We now look at 9 crystals that contain arsenic. Their bulk modulus, maximum zone-centre phonon frequency without LO shift and Poisson's ratio, as given below, come from PBEsol calculations carried out in VASP. The mean atomic mass follows from the formula and does not depend on the calculations.

```
crystal           bulk modulus (GPa)  mean atomic mass (u)  max. phonon at Γ, no LO shift (cm⁻¹)  Poisson's ratio
Mo2AsP (P-6m2)                   219                 74.45                                424.03            0.255
Cr2AsP (Pmn2_1)                  195                 52.47                                430.85            0.242
AlB2As3 (I-4m2)                  109                 45.56                                648.34            0.220
Al3BAsP3 (Pmm2)                   94                 32.45                                619.93            0.270
Ga5As3P2 (Imm2)                   75                 63.53                                362.20            0.241
GaTlAsP (Pmm2)                    62                 95.00                                311.19            0.277
Ga4Sb2AsP (Pm)                    61                 78.54                                339.71            0.243
B3AsO6 (C2)                       54                 20.33                               1467.96            0.231
Ga2AsCl (Pmn2_1)                  27                 62.45                                290.76            0.331
```

The Poisson's ratio ranges from 0.220 for AlB2As3 up to 0.331 for Ga2AsCl. Crystals with a higher Poisson's ratio mostly have a lower maximum zone-centre phonon frequency without LO shift, although this is a tendency rather than a strict rule. Not every pair follows this. Although Al3BAsP3 has a higher Poisson's ratio than Ga5As3P2 (0.270 against 0.241), its maximum zone-centre phonon frequency without LO shift is higher (619.93 cm⁻¹ against 362.20 cm⁻¹).